# Calculated values: minimum direct gap and electron affinity of sheets that contain indium

The table lists the calculated minimum direct gap and electron affinity of 16 sheets that contain indium, obtained with PBE+D3(BJ) in GPAW 26.7.0.

| crystal | form | minimum direct gap (eV) | electron affinity (eV) |
|---|---|---|---|
| In2S3 | single layer | 1.260 | 5.783 |
| InCuP2Se6 | 2 layers | 0.808 | 4.838 |
| InBrO | single layer | 2.493 | 4.756 |
| GaInSeS | turned 180°, Se over a hollow | 1.221 | 4.675 |
| InSe | turned 180°, Se over a hollow | 1.102 | 4.571 |
| In8Se5S3 | single layer | 1.812 | 4.355 |
| Ga2In4TeSe5 | single layer | 1.143 | 4.349 |
| In8Te2Se5S | single layer | 1.517 | 4.306 |
| Ga2In2TeS3 | single layer | 1.156 | 4.274 |
| In3TeSeS | single layer | 1.551 | 4.261 |
| Ga3InSe2S2 | 2 layers | 1.631 | 4.121 |
| Ga5In3Se8 | single layer | 1.756 | 4.072 |
| In2Te5 | 2 layers | 1.048 | 4.059 |
| InTeI | single layer | 1.990 | 4.033 |
| InTe | parallel, Te over In | 1.098 | 4.021 |
| Ga5InTe6 | single layer | 1.377 | 3.592 |

No clear relation between minimum direct gap and electron affinity appears in these data. Of all entries, In2S3 has the largest electron affinity and Ga5InTe6 the smallest electron affinity, with 5.783 eV and 3.592 eV.